We calculated the lattice parameter a, elastic constant C11, minimum optical phonon frequency and elastic constant C12 of 11 crystals of space group Pm-3m that contain carbon with PBEsol, using VASP 6.6.1, and list them in the table.

<table>
<tr><th>crystal</th><th>a (Å)</th><th>C11 (GPa)</th><th>min. optical phonon at Γ (cm⁻¹)</th><th>C12 (GPa)</th></tr>
<tr><td>NbV3C4</td><td>4.22</td><td>699.08</td><td>215.3</td><td>129.79</td></tr>
<tr><td>Nb3VC4</td><td>4.38</td><td>719.35</td><td>202.3</td><td>117.46</td></tr>
<tr><td>ZrV3C4</td><td>4.28</td><td>596.51</td><td>175.7</td><td>128.61</td></tr>
<tr><td>Hf3TiC4</td><td>4.54</td><td>545.07</td><td>154.7</td><td>109.24</td></tr>
<tr><td>Hf3MoC4</td><td>4.53</td><td>590.39</td><td>154.7</td><td>121.34</td></tr>
<tr><td>ZnNi3C</td><td>3.72</td><td>399.62</td><td>148.4</td><td>129.67</td></tr>
<tr><td>Sc3InC</td><td>4.51</td><td>230.71</td><td>140.6</td><td>42.94</td></tr>
<tr><td>Ta3AlC</td><td>4.25</td><td>254.45</td><td>132.7</td><td>204.34</td></tr>
<tr><td>Sc3ZnC</td><td>4.46</td><td>149.65</td><td>111.6</td><td>74.29</td></tr>
<tr><td>Y3AlC</td><td>4.84</td><td>178.75</td><td>101.3</td><td>35.31</td></tr>
<tr><td>Lu3TlC</td><td>4.72</td><td>211.65</td><td>78.1</td><td>34.17</td></tr>
</table>

Among these crystals, Lu3TlC has the lowest elastic constant C12, 34.17 GPa, and Ta3AlC the highest, 204.34 GPa. Crystals with a larger lattice parameter a tend to have a lower elastic constant C12. Hf3TiC4 and Sc3InC provide a counterexample. The lattice parameter a of Hf3TiC4 is larger (4.54 Å against 4.51 Å), but the elastic constant C12 of Hf3TiC4 is higher (109.24 GPa against 42.94 GPa). Although the lattice parameter a of Hf3MoC4 (4.53 Å) is close to that of Sc3InC (4.51 Å), their elastic constants C12 differ clearly: 121.34 GPa against 42.94 GPa.